### Results for point defects in crystals that contain bromine: change in volume per atom, distance to the site's neighbours and maximum gap near the Fermi level

The following table gives calculated values for 12 point defects in crystals that contain bromine: the change in volume per atom, distance to the site's neighbours and maximum gap near the Fermi level, obtained with PBE+D3(BJ) in VASP.

| crystal | crystal structure | defect | change in volume (%) | mean distance to neighbours (Å) | max. gap near the Fermi level (eV) |
|---|---|---|---|---|---|
| NiBr2 | R-3m | 8.33% In | 1.79 | 2.6837 | 0.7 |
| NbSeSBr2 | C2/m | Sb-doped, cell of 30 atoms | 1.75 | 2.5316 | 0.4 |
| Cu2BrCl | P4_2cm | Ag-doped, cell of 32 atoms | 1.35 | 2.4766 | 2.0 |
| MgBr2 | CdI2 type | 11.1% In, −0.5% biaxial strain in the (0001) plane | 0.84 | 2.8513 | 2.1 |
| AuBr | I4_1/amd | 6.25% Cd | 0.35 | 2.8573 | 0.9 |
| BiBr3 | P-31m | 5.56% Te | −0.16 | 3.0348 | 1.4 |
| SnPb2I4Br2 | P3m1 | Cl-doped, cell of 36 atoms | −0.46 | 2.9256 | 2.1 |
| Bi2BrClO2 | Imma | Cd-doped, cell of 24 atoms | −0.55 | 2.3969 | 2.5 |
| TiBr4 | C2/c | 4.17% S | −0.70 | 2.1954 | 1.0 |
| CdHgBr4 | P-4m2 | Se-doped, +0.75% biaxial strain in the (001) plane, cell of 24 atoms | −1.18 | 2.5620 | 1.1 |
| CdHgI2Br2 | P-4m2 | Se-doped, cell of 24 atoms | −1.83 | 2.6128 | 0.7 |
| Bi4I3Br | Cm | Si-doped, cell of 24 atoms | −2.07 | 2.8455 | 0.2 |

Comparing the maximum gap near the Fermi level with the change in volume per atom, no clear pattern appears in these data. Of the crystals in the table, Cd-doped Bi2BrClO2 has the largest maximum gap near the Fermi level (2.5 eV) and Si-doped Bi4I3Br has the smallest maximum gap near the Fermi level (0.2 eV).